# Crystals that contain oxygen, effective electron mass and band gap

For 9 crystals that contain oxygen I computed the effective electron mass and band gap using PBE as implemented in CP2K. The values are collected below. Before these calculations I relaxed the structures with LDA.

```json
[
  {"crystal": "Zn2AlGa2InO8", "structure": "Pm", "electron mass (mₑ)": 0.24, "band gap (eV)": 1.6},
  {"crystal": "SnSiO4", "structure": "I4_1md", "electron mass (mₑ)": 0.28, "band gap (eV)": 2.5},
  {"crystal": "AlInO3", "structure": "P6_3/mmc", "electron mass (mₑ)": 0.28, "band gap (eV)": 2.5},
  {"crystal": "LaAlO3", "structure": "P3m1", "electron mass (mₑ)": 0.38, "band gap (eV)": 2.6},
  {"crystal": "K2TaNbO6", "structure": "R-3m", "electron mass (mₑ)": 0.39, "band gap (eV)": 1.8},
  {"crystal": "BaSrZrSnO6", "structure": "Pmmm", "electron mass (mₑ)": 0.39, "band gap (eV)": 3.7},
  {"crystal": "Sr2ZrHfS2O4", "structure": "I4/m", "electron mass (mₑ)": 0.58, "band gap (eV)": 2.6},
  {"crystal": "ZrHf2Si2SnO12", "structure": "C2", "electron mass (mₑ)": 0.92, "band gap (eV)": 4.0},
  {"crystal": "La2YScO6", "structure": "Cm", "electron mass (mₑ)": 1.48, "band gap (eV)": 3.5}
]
```

There is a tendency for the band gap to be larger in crystals whose effective electron mass is larger, but it does not hold for every pair. An exception I find is K2TaNbO6, whose effective electron mass (0.39 mₑ) is larger than that of SnSiO4 (0.28 mₑ) while its band gap (1.8 eV) is smaller than that of SnSiO4 (2.5 eV). The band gap ranges from 1.6 eV for Zn2AlGa2InO8 to 4.0 eV for ZrHf2Si2SnO12. Mean band gap: 3.4 eV over the 3 crystals that contain zirconium, 2.4 eV over the rest.